## Films with (001) faces that contain oxygen and their electron affinity, ionisation energy, mean nearest-neighbour distance and band gap

The following table collects calculated values of the electron affinity, ionisation energy, mean nearest-neighbour distance and band gap for 11 films with (001) faces that contain oxygen. Each value was obtained with PBE, as implemented in Quantum ESPRESSO 7.5.

```json
[
  {"crystal": "NaBiO2(001)", "crystal structure": "C2/c", "film": "9.6 Å", "electron affinity (eV)": 2.6, "ionisation energy (eV)": 4.5, "mean nearest-neighbour distance (Å)": 2.1853, "band gap (eV)": 1.93},
  {"crystal": "ZnO(001)", "crystal structure": "rock salt", "film": "10.8 Å", "electron affinity (eV)": 4.4, "ionisation energy (eV)": 5.2, "mean nearest-neighbour distance (Å)": 2.1540, "band gap (eV)": 0.73},
  {"crystal": "CaSnO3(001)", "crystal structure": "Pnma", "film": "8.4 Å", "electron affinity (eV)": 4.7, "ionisation energy (eV)": 6.1, "mean nearest-neighbour distance (Å)": 2.1180, "band gap (eV)": 1.33},
  {"crystal": "Sr2ZrHfO6(001)", "crystal structure": "P2_1/c", "film": "5.9 Å", "electron affinity (eV)": 1.8, "ionisation energy (eV)": 5.0, "mean nearest-neighbour distance (Å)": 2.0902, "band gap (eV)": 3.14},
  {"crystal": "Zr3VO8(001)", "crystal structure": "Immm", "film": "6.8 Å", "electron affinity (eV)": 4.3, "ionisation energy (eV)": 4.6, "mean nearest-neighbour distance (Å)": 1.9550, "band gap (eV)": 0.34},
  {"crystal": "HfTiO4(001)", "crystal structure": "C2/m", "film": "19.6 Å", "electron affinity (eV)": 3.5, "ionisation energy (eV)": 6.7, "mean nearest-neighbour distance (Å)": 1.9106, "band gap (eV)": 3.15},
  {"crystal": "ScGaO3(001)", "crystal structure": "C2/m", "film": "11.7 Å", "electron affinity (eV)": 4.1, "ionisation energy (eV)": 6.6, "mean nearest-neighbour distance (Å)": 1.8917, "band gap (eV)": 2.50},
  {"crystal": "CaWO4(001)", "crystal structure": "I4_1/a", "film": "5.8 Å", "electron affinity (eV)": 3.3, "ionisation energy (eV)": 7.5, "mean nearest-neighbour distance (Å)": 1.8897, "band gap (eV)": 4.29},
  {"crystal": "Al4GeO8(001)", "crystal structure": "C2/m", "film": "7.6 Å", "electron affinity (eV)": 4.9, "ionisation energy (eV)": 6.6, "mean nearest-neighbour distance (Å)": 1.7993, "band gap (eV)": 1.67},
  {"crystal": "ZrSiO4(001)", "crystal structure": "I4_1/a", "film": "8.0 Å", "electron affinity (eV)": 3.4, "ionisation energy (eV)": 7.4, "mean nearest-neighbour distance (Å)": 1.7422, "band gap (eV)": 4.01},
  {"crystal": "Si2SO3(001)", "crystal structure": "–", "film": "7 Å, S at the surface", "electron affinity (eV)": 4.2, "ionisation energy (eV)": 7.1, "mean nearest-neighbour distance (Å)": 1.6752, "band gap (eV)": 2.86}
]
```

The band gap ranges from 0.34 eV for Zr3VO8(001) to 4.29 eV for CaWO4(001). The band gap and the ionisation energy tend to increase together.

Sr2ZrHfO6(001) and Al4GeO8(001) run against this tendency. Sr2ZrHfO6(001) has the larger band gap (3.14 eV against 1.67 eV), yet its ionisation energy is lower (5.0 eV against 6.6 eV). NaBiO2(001) and ZnO(001) form a second exception. NaBiO2(001) has the larger band gap of the two, at 1.93 eV against 0.73 eV. Its ionisation energy, however, is lower than that of ZnO(001), at 4.5 eV against 5.2 eV.